Crystals of space group P-6m2 and their density, maximum zone-centre phonon frequency without LO shift, c-axis lattice thermal conductivity at 300 K and minimum optical phonon frequency

This table covers 6 crystals of space group P-6m2. It gives their density, maximum zone-centre phonon frequency without LO shift, c-axis lattice thermal conductivity at 300 K and minimum optical phonon frequency, calculated with PET-OMat-S+D3(BJ). The program was UPET.

```
crystal  density (g/cm³)  max. phonon at Γ, no LO shift (cm⁻¹)  c-axis lattice thermal conductivity at 300 K (W/(m K))  min. optical phonon at Γ (cm⁻¹)
LaScO3               4.1                                   655                                                   10.91                            100.0
CsZnP                4.6                                   308                                                    1.51                             60.4
CsZnSb               4.9                                   195                                                    1.10                             55.2
AlSe                 3.6                                   455                                                    1.05                             22.4
CsZnAs               5.0                                   228                                                    1.41                             58.8
LaLuO3               6.1                                   619                                                   12.59                             74.5
```

The c-axis lattice thermal conductivity at 300 K and the minimum optical phonon frequency tend to rise together. A higher c-axis lattice thermal conductivity at 300 K usually comes with a higher minimum optical phonon frequency. Compare LaLuO3 and LaScO3. The c-axis lattice thermal conductivity at 300 K of LaLuO3 is higher: 12.59 W/(m K) against 10.91 W/(m K). But its minimum optical phonon frequency is lower: 74.5 cm⁻¹ against 100.0 cm⁻¹. The c-axis lattice thermal conductivity at 300 K decreases step by step in CsZnP 1.51 W/(m K), CsZnAs 1.41 W/(m K), CsZnSb 1.10 W/(m K). Only one element changes, down the group.